Each row gives one of 14 crystals of two elements. The columns hold the density, formation energy and mean nearest-neighbour distance, as calculated with MACE-MPA-0 in MACE.

```
crystal  structure  density (g/cm³)  formation energy (eV/atom)  mean nearest-neighbour distance (Å)
CaO2      fluorite            2.830                      -1.655                                2.395
Al3Ni       I4/mmm            4.156                      -0.220                                2.692
Y2O3          R-3c            5.017                      -3.664                                2.252
ZnSe     rock salt            6.231                      -0.432                                2.679
RuSi      P6_3/mmc            6.302                      -0.083                                2.347
Zn3Ge2      P4/mbm            6.325                       0.212                                2.641
LaGa2       P6/mmm            6.372                      -0.721                                2.787
Ge2Sn       P6/mmm            6.594                       0.244                                2.950
AgAs2       I4/mcm            7.216                       0.277                                2.520
Al3Ir        P-6m2            7.539                      -0.328                                2.613
Fe3As        Pm-3n            8.284                      -0.015                                2.367
NiRh2        P-3m1           11.016                       0.042                                2.594
RhRu3         R-3m           11.985                       0.095                                2.691
NbW4        I4/mmm           16.731                      -0.052                                2.759
```

Knowing the mean nearest-neighbour distance of a crystal in this table says little about its density.